The table below lists the formation energy and lattice parameter a of 12 crystals of space group Pm, all calculated with r2SCAN+D3(BJ) in GPAW 26.7.0. Bear in mind that some of these crystals exist only on paper, and calculations like these don't show which ones can be made.

```
crystal	formation energy (eV/atom)	a (Å)
Al7GaTe3Se3S2	-0.68	6.616
HfSnTe3S	-0.72	6.605
Al5Ga2InTe3Se5	-0.61	6.768
Al8Te3Se3S2	-0.69	6.616
GeSnSe2S2	-0.36	6.024
HfSnTeS3	-1.02	6.322
ZrSeS2	-1.43	5.239
NbW3Se3S5	-0.80	5.864
NbGaSe2S2	-0.80	5.919
Ga4Te3Se	-0.48	6.905
ScTaS6	-1.24	5.057
GaIn3S4	-0.77	6.576
```

At the top end for formation energy is GeSnSe2S2 with -0.36 eV/atom. At the bottom is ZrSeS2 with -1.43 eV/atom. Crystals with a larger lattice parameter a mostly have a higher formation energy as well, though not in every case. Al8Te3Se3S2 doesn't fit that tendency. Its lattice parameter a is larger than that of GeSnSe2S2 (6.616 Å against 6.024 Å), yet its formation energy is lower (-0.69 eV/atom against -0.36 eV/atom).